Minimum direct gaps for a set of crystals of three elements

For 12 crystals of three elements, we calculated the minimum direct gaps with SCAN, using VASP. The results are collected in the table below. All structures were first relaxed with r2SCAN and then used as they were. Keep in mind that the mean atomic mass comes from the formula alone, not from the calculations.

```
crystal                minimum direct gap (eV)  mean atomic mass (u)
Si3GeO8 (P2/m)                            4.70                 23.74
InPO4 (Pnma)                              3.75                 34.96
Si6SnC7 (R3m)                             2.71                 26.52
B6PN5 (Cm)                                2.39                 13.82
BiFeO3 (R3c)                              1.85                 62.56
MgGeP2 (I-42d)                            1.72                 39.72
HfGeO4 (P-4m2)                            1.69                 52.52
WTeO6 (P2/m)                              1.55                 50.93
Ge2SnN4 (P2_1/m)                          1.54                 45.71
Ba2NCl (R-3m)                             1.25                 81.03
RbAgSe (half-Heusler)                     0.68                 90.77
Ca4CBr4 (I4/mmm)                          0.49                 54.66
```

The minimum direct gap ranges from 0.49 eV for Ca4CBr4 to 4.70 eV for Si3GeO8. In most cases, the crystal with the larger minimum direct gap has the lower mean atomic mass.

Compare BiFeO3 and Ge2SnN4: BiFeO3 has a larger minimum direct gap, 1.85 eV against 1.54 eV, and still its mean atomic mass of 62.56 u is higher than the 45.71 u of Ge2SnN4. For the 5 entries that contain oxygen, the minimum direct gap averages 2.71 eV. The remaining entries average 1.54 eV.